We calculated the band gap and maximum zone-centre phonon frequency without LO shift of 17 crystals of space group P2_1 with PBEsol, using VASP, and collected the results in the table.

| crystal | band gap (eV) | max. phonon at Γ, no LO shift (cm⁻¹) |
|---|---|---|
| FePdAs2Se2 | 0.285 | 308.9 |
| CoPdSi2 | 0.000 | 377.0 |
| NbInS2O2 | 1.508 | 711.5 |
| SiCO4 | 6.269 | 1222.6 |
| TiNbNO3 | 2.036 | 795.4 |
| YTaO4 | 3.063 | 785.7 |
| CoIrSi2 | 0.000 | 423.0 |
| YNbO4 | 2.571 | 757.0 |
| Pd2TeSe3 | 0.000 | 192.8 |
| Pd2SiGe | 0.000 | 329.7 |
| ScAlInN3 | 2.432 | 681.3 |
| CsPH2O4 | 5.307 | 2384.5 |
| MgAlPt2 | 0.000 | 350.8 |
| HfSnS4 | 0.784 | 379.3 |
| HfNbNO3 | 2.550 | 776.8 |
| CoIrSiGe | 0.000 | 389.6 |
| ZrNbNO3 | 2.498 | 769.3 |

CsPH2O4 has the highest maximum zone-centre phonon frequency without LO shift, 2384.5 cm⁻¹, and Pd2TeSe3 the lowest, 192.8 cm⁻¹. In most cases a crystal with a larger band gap than another also has a higher maximum zone-centre phonon frequency without LO shift. TiNbNO3 and YNbO4 break the rule: YNbO4 has a larger band gap (2.571 eV against 2.036 eV) and still a lower maximum zone-centre phonon frequency without LO shift (757.0 cm⁻¹ against 795.4 cm⁻¹). Take the 8 crystals that contain oxygen. Their mean maximum zone-centre phonon frequency without LO shift is 1025.3 cm⁻¹, against 381.4 cm⁻¹ for the others.

Some of these crystals exist only on paper, and calculations like these do not show which of them can be made.